Table of densities of states near the Fermi level for crystals that contain iridium

The values in the table are computed ones: the densities of states near the Fermi level of 8 crystals that contain iridium, from WC runs in Quantum ESPRESSO. The crystal structures were relaxed beforehand with r2SCAN, a different method from the one used for these values. We list the mean atomic mass as well, but it is fixed by the formula and not computed in these runs.

| crystal | mean atomic mass (u) | DOS within 0.2 eV of the Fermi level (states/eV per atom) |
|---|---|---|
| PdIr5 (P-3m1) | 177.92 | 1.04 |
| IrRu (P-3m1) | 146.64 | 0.88 |
| GaNiIrBi (Pmn2_1) | 132.40 | 0.51 |
| Fe2IrSn (F-43m) | 105.66 | 0.59 |
| PdPt2IrSi4 (Pm) | 100.14 | 0.24 |
| IrSi2 (fluorite) | 82.80 | 0.35 |
| Al2CuIr (Cmme) | 77.43 | 0.08 |
| Ni3IrSi2Ge2 (Pm) | 71.22 | 0.29 |

A higher mean atomic mass is usually found in the crystals with a higher density of states near the Fermi level, although not in every case. Compare Fe2IrSn with GaNiIrBi. Although Fe2IrSn has a higher density of states near the Fermi level (0.59 states/eV per atom versus 0.51 states/eV per atom), its mean atomic mass is lower (105.66 u versus 132.40 u).